## Crystals that contain cadmium: density and band gap

The table lists the density and band gap of 7 crystals that contain cadmium, calculated with RPBE in GPAW.

| crystal | structure | density (g/cm³) | band gap (eV) |
|---|---|---|---|
| Cd2TeO | P3m1 | 5.8 | 0.00 |
| ZnCd2Se3 | I-4m2 | 5.1 | 0.69 |
| ZnCd2Te3 | I-4m2 | 5.3 | 0.69 |
| In2CdSe4 | I-42m | 4.9 | 0.88 |
| ZnCd2SeS2 | P3m1 | 4.6 | 1.10 |
| CdCO3 | R-3c | 4.6 | 2.56 |
| ZnCdC2O6 | R-3 | 4.4 | 2.98 |

ZnCdC2O6 has the largest band gap in the table, 2.98 eV, and Cd2TeO the smallest, 0.00 eV. The band gap and the density largely move in opposite directions. The mean band gap is 1.85 eV for the 3 crystals that contain oxygen and 0.84 eV for all others.